Table of work function, density of states near the Fermi level and mean nearest-neighbour distance for films with (110) faces

We calculate the work function, density of states near the Fermi level and mean nearest-neighbour distance of 6 films with (110) faces. We use LDA and run the calculations in SIESTA. The table below shows the results.

```
crystal         crystal structure                     film  work function (eV)  DOS within 0.2 eV of the Fermi level (states/eV per atom)  mean nearest-neighbour distance (Å)
Ga6Cu5Pt4(110)                  –  10 Å, Pt at the surface                 5.3                                                        0.5                                 2.42
AlCo(110)               CsCl type                    9.9 Å                 4.9                                                        0.6                                 2.39
ZnCdPt2(110)               P4/mmm                    8.2 Å                 4.6                                                        0.4                                 2.62
Ga6In4Cu5(110)                  –  10 Å, In at the surface                 4.3                                                        0.3                                 2.47
MgAu(110)               CsCl type                    9.2 Å                 4.1                                                        0.3                                 2.76
NbC(110)              zinc blende                    6.8 Å                 4.0                                                        0.3                                 2.02
```

NbC(110) shows the smallest work function, 4.0 eV. Ga6Cu5Pt4(110) shows the largest, 5.3 eV. The table shows a trend. The work function is usually larger in crystals whose density of states near the Fermi level is higher. An exception is AlCo(110) against Ga6Cu5Pt4(110): AlCo(110) has the higher density of states near the Fermi level of the two (0.6 states/eV per atom against 0.5 states/eV per atom), yet its work function of 4.9 eV is smaller than that of Ga6Cu5Pt4(110) (5.3 eV).